The ionisation energy and surface energy of 9 films with (010) faces, calculated at the r2SCAN level with VASP, are listed in the table.

| crystal | crystal structure | film | ionisation energy (eV) | surface energy (J/m²) |
|---|---|---|---|---|
| NbVO5(010) | Cm | 5.5 Å | 6.891 | 0.60 |
| PbSO3(010) | P2_1/m | 10.6 Å | 6.370 | 0.41 |
| Al3InN4(010) | Cm | 4.8 Å | 5.359 | 2.13 |
| CaCd2C3N6(010) | C2/m | 5.3 Å | 5.355 | 0.57 |
| Si6GeC(010) | Cm | 3.7 Å | 5.219 | 1.02 |
| Ga2In2SbAs3(010) | Cm | 6.3 Å | 5.095 | 0.53 |
| TiTaAl2C4(010) | C2/m | 6.2 Å | 5.034 | 2.74 |
| AlGaIn2Sb4(010) | Cm | 6.8 Å | 4.895 | 0.53 |
| ScAlN2(010) | Pna2_1 | 10.3 Å | 4.755 | 1.91 |

The ionisation energy and the surface energy of the listed crystals do not appear to be correlated in any clear way. Ga2In2SbAs3(010) and TiTaAl2C4(010) have nearly the same ionisation energy (5.095 eV and 5.034 eV) but clearly different surface energies (0.53 J/m² and 2.74 J/m²).